For 7 crystals of space group P2_1 that contain germanium, the table gives net spin moment per atom, density and mean nearest-neighbour distance. The values come from PBE calculations that I run in VASP 6.6.1.

```
crystal   net moment per atom (μB)  density (g/cm³)  mean nearest-neighbour distance (Å)
MnMoGe2                       0.63              8.3                                 2.49
FeMoGe2                       0.46              8.5                                 2.46
FePtGe2                       0.00             11.0                                 2.45
CrCoGe2                       0.22              8.1                                 2.39
Mn2SiGe                       0.51              7.1                                 2.33
FeCoSiGe                      0.26              7.6                                 2.33
Fe2SiGe                       0.50              7.4                                 2.33
```

On the whole, the mean nearest-neighbour distance rises with the density: where the density is higher, the mean nearest-neighbour distance tends to be larger too. Compare FePtGe2 with MnMoGe2. The density is 11.0 g/cm³ for FePtGe2 and 8.3 g/cm³ for MnMoGe2. The mean nearest-neighbour distance is 2.45 Å and 2.49 Å. So FePtGe2 has the higher density and yet the smaller mean nearest-neighbour distance. Averaged over the crystals that contain silicon, 3 in all, the density is 7.4 g/cm³. For the rest it is 9.0 g/cm³. The density ranges from 7.1 g/cm³ for Mn2SiGe up to 11.0 g/cm³ for FePtGe2. With PBE, volumes are usually a little above the measured values, so the densities are a little too low.